# Computed density and volume per atom for crystals that contain phosphorus

This table gives calculated density and volume per atom for 18 crystals that contain phosphorus. The calculations used PBE and were run in VASP 6.6.1. Unlike the other columns, the mean atomic mass is derived from the formula rather than from the calculations.

```
crystal      structure  density (g/cm³)  volume per atom (Å³)  mean atomic mass (u)
Au2P3TeI2           Pm            6.311                  28.6                   109
Ta2NbCrP4         Pmm2            8.646                  15.1                    79
NbPSe4            Cmmm            5.168                  23.6                    73
Al2Sb4As3P3       P3m1            3.788                  31.4                    72
Mn2CoAuP2       Pmn2_1            8.576                  13.8                    71
K2Ta2P3Cl3        Amm2            4.560                  23.3                    64
TiPtP2Cl2         P2/m            5.159                  20.2                    63
In4B2AsP5           Pm            4.664                  21.1                    59
Al3InAs3P         Pmm2            3.877                  24.2                    56
NaPSe2            C2/m            3.123                  28.2                    53
Ni3P            P6_322            6.902                  12.5                    52
ZnSiAsP            R3m            3.946                  21.0                    50
Ca3BiPO7          I4mm            4.441                  14.7                    39
Al2InBP4          P3m1            3.176                  19.8                    38
Ti3P2S3          P-62m            3.701                  16.9                    38
Al3AsP2             Cc            2.778                  21.7                    36
Al5AsP4            R3m            2.593                  21.4                    33
AlB4P5              Cm            2.808                  13.3                    23
```

Of the crystals listed, Ta2NbCrP4 has the highest density, at 8.646 g/cm³, and Al5AsP4 has the lowest, at 2.593 g/cm³. In most cases, a crystal with a higher density than another also has the higher mean atomic mass of the two. Against this tendency, the mean atomic mass of Ni3P is lower than that of Al2Sb4As3P3, 52 u as opposed to 72 u, even though Ni3P has the higher density of the two (6.902 g/cm³ as opposed to 3.788 g/cm³). The lower density of Al2Sb4As3P3 compared with Ni3P comes entirely from volume. Each atom of Al2Sb4As3P3 occupies 31.4 Å³, against 12.5 Å³ in Ni3P, which more than offsets the heavier atoms of Al2Sb4As3P3. Separating the 6 crystals that contain aluminium from the rest gives mean density values of 3.170 g/cm³ and 5.433 g/cm³ respectively.